Mean nearest-neighbour distance, minimum optical phonon frequency and maximum zone-centre phonon frequency without LO shift calculated for crystals of space group I-4m2

For each of 16 crystals of space group I-4m2, the following table gives the mean nearest-neighbour distance, minimum optical phonon frequency and maximum zone-centre phonon frequency without LO shift as calculated with PET-OMat-S in UPET 0.3.1.

| crystal | mean nearest-neighbour distance (Å) | min. optical phonon at Γ (cm⁻¹) | max. phonon at Γ, no LO shift (cm⁻¹) |
|---|---|---|---|
| Ba2TiMnSb4 | 3.06 | -83 | 231 |
| In2SnSe4 | 2.70 | -73 | 206 |
| Sc2GeTe4 | 2.91 | -50 | 217 |
| MgZn2Hg2Te5 | 2.76 | 21 | 267 |
| AlGa2In2Sb5 | 2.74 | 36 | 304 |
| Ge2Sn3C | 2.49 | 47 | 420 |
| Ti2NiSi | 2.56 | 70 | 393 |
| BaNbMnAs2 | 2.75 | 82 | 246 |
| LaCoAgSi2 | 2.61 | 113 | 337 |
| VSi2BiO8 | 1.74 | 122 | 1014 |
| NiPtGe | 2.48 | 126 | 242 |
| Hf4CN2 | 2.24 | 129 | 583 |
| ZrMnC | 2.09 | 150 | 703 |
| CoNi2Pd | 2.57 | 156 | 251 |
| YFeNiSi2 | 2.43 | 172 | 407 |
| Si2GeC3 | 1.91 | 233 | 821 |

Crystals with a larger mean nearest-neighbour distance tend to have a lower maximum zone-centre phonon frequency without LO shift. This does not hold for AlGa2In2Sb5 compared with NiPtGe. With a larger mean nearest-neighbour distance, 2.74 Å versus 2.48 Å, AlGa2In2Sb5 nonetheless has a higher maximum zone-centre phonon frequency without LO shift, 304 cm⁻¹ versus 242 cm⁻¹. Among these crystals, Ba2TiMnSb4 has the largest mean nearest-neighbour distance, 3.06 Å, and VSi2BiO8 the smallest mean nearest-neighbour distance, 1.74 Å. Imaginary phonon frequencies appear in this table with a negative sign. Any such value means that the structure is unstable in this form. Whether each of these crystals can actually be made is not shown by such calculations. Some are known only on paper.